# A computational survey of density of states near the Fermi level and mean nearest-neighbour distance in films with (010) faces that contain germanium

Using GPAW at the PBE level, I obtained the density of states near the Fermi level and mean nearest-neighbour distance for 8 films with (010) faces that contain germanium, as tabulated below.

| crystal | crystal structure | film | DOS within 0.2 eV of the Fermi level (states/eV per atom) | mean nearest-neighbour distance (Å) |
|---|---|---|---|---|
| W2Si3Ge(010) | Amm2 | 4.6 Å | 0.9 | 2.57 |
| PtIrGe2(010) | Pmc2_1 | 6.3 Å | 0.4 | 2.44 |
| BaScSiGe(010) | Amm2 | 6.4 Å | 1.1 | 2.74 |
| Ca2GeSn(010) | Amm2 | 9.4 Å | 0.7 | 2.92 |
| Ba2Sc2AlSi2Ge(010) | – | 8 Å, Al at the surface | 0.9 | 2.77 |
| NiGe(010) | Pmmn | 10.1 Å | 0.4 | 2.38 |
| Si3Ge5C2(010) | Cm | 5.5 Å | 0.3 | 2.09 |
| PtIrSiGe(010) | P2_1/m | 7.3 Å | 0.5 | 2.40 |

Ca2GeSn(010) shows the largest mean nearest-neighbour distance in the table, 2.92 Å, while Si3Ge5C2(010) shows the smallest, 2.09 Å. As a rule, though not without exceptions, the crystals with a larger mean nearest-neighbour distance are also those whose density of states near the Fermi level is higher. An exception is found for Ca2GeSn(010) and BaScSiGe(010): the mean nearest-neighbour distance of Ca2GeSn(010) is larger (2.92 Å against 2.74 Å), yet its density of states near the Fermi level is lower (0.7 states/eV per atom against 1.1 states/eV per atom).